The table below lists 9 point defects in crystals that contain antimony with their distance to the site's neighbours and change in volume per atom, all calculated with SevenNet-0+D3(BJ) in SevenNet 0.13.0.

```
crystal       crystal structure                      defect  mean distance to neighbours (Å)  change in volume (%)
Sb2Te2Se                   R-3m                     14.3% I                             3.21                   1.5
YBi2SbS6                     Cm                    16.7% Br                             3.18                   5.8
BiSb3Te4Se2                  Cm  Pb-doped, cell of 30 atoms                             3.16                   0.8
BiSbTe2Se                  C2/m                    12.5% Br                             3.04                   0.2
Al4GaSb5                   Imm2  Hg-doped, cell of 30 atoms                             2.78                   0.9
BiSb3Te6                    R3m                     16.7% P                             2.72                  -5.8
ScPdSb             half-Heusler  Ti-doped, cell of 24 atoms                             2.60                  -0.8
Al3In2Sb2As3                R3m  Si-doped, cell of 30 atoms                             2.52                  -1.3
SbSI                       Pnma  Si-doped, cell of 24 atoms                             2.25                   0.4
```

YBi2SbS6 with 16.7% Br has the largest change in volume per atom in the table at 5.8 %, and BiSb3Te6 with 16.7% P the smallest change in volume per atom at -5.8 %. There is a tendency for the change in volume per atom to be larger where the distance to the site's neighbours is larger. BiSb3Te6 with 16.7% P has a larger distance to the site's neighbours than Si-doped SbSI (2.72 Å vs. 2.25 Å), yet the change in volume per atom of BiSb3Te6 with 16.7% P is smaller: -5.8 % vs. 0.4 %. Compare YBi2SbS6 with 16.7% Br and Pb-doped BiSb3Te4Se2: almost equal in distance to the site's neighbours (3.18 Å vs. 3.16 Å), yet the change in volume per atom differs clearly (5.8 % vs. 0.8 %).